Results for crystals that contain neodymium: volumes per atom

The table below lists the volumes per atom of 19 crystals that contain neodymium, which we calculate with SevenNet-l3i5 in SevenNet. The formula fixes the mean atomic mass, so this column does not depend on the calculations. Calculations of this kind do not show whether all of these crystals can be made, and some of them exist only on paper.

| crystal | mean atomic mass (u) | volume per atom (Å³) |
|---|---|---|
| NdCd (CsCl type) | 128 | 28.876 |
| NdAlGe (I4_1md) | 81 | 22.473 |
| NdPdBi (half-Heusler) | 153 | 26.984 |
| CaNdMg4 (F-43m) | 47 | 27.762 |
| NdCoNi2B4 (Pm) | 45 | 10.620 |
| NdPd2As2 (I4/mmm) | 101 | 19.525 |
| KNdTe2 (R-3m) | 110 | 38.206 |
| Nd2Ti2SeO5 (P4/mmm) | 54 | 14.522 |
| NdNi3C (Pm-3m) | 66 | 12.899 |
| Nd2AlGaO6 (R-3) | 48 | 11.359 |
| NaNdMgHg (F-43m) | 98 | 27.143 |
| NdAl2Ni (Cmcm) | 64 | 19.271 |
| Nd2NiO4 (I4/mmm) | 59 | 13.194 |
| Nd3Tl (Cu3Au type) | 159 | 31.285 |
| Nd2SbO2 (I4/mmm) | 88 | 22.161 |
| NdTaZnPbO6 (F-43m) | 69 | 13.182 |
| Nd2VCrO6 (P4/mmm) | 49 | 12.037 |
| NdSb (rock salt) | 133 | 32.804 |
| Nd2Ir2O7 (Fd-3m) | 71 | 13.053 |

The volume per atom and the mean atomic mass largely go together: a larger volume per atom usually comes with a higher mean atomic mass. An exception is CaNdMg4: its volume per atom of 27.762 Å³ is larger than that of Nd2Ir2O7 (13.053 Å³), while its mean atomic mass of 47 u is lower than that of Nd2Ir2O7 (71 u). The volume per atom is largest for KNdTe2, at 38.206 Å³, and smallest for NdCoNi2B4, at 10.620 Å³.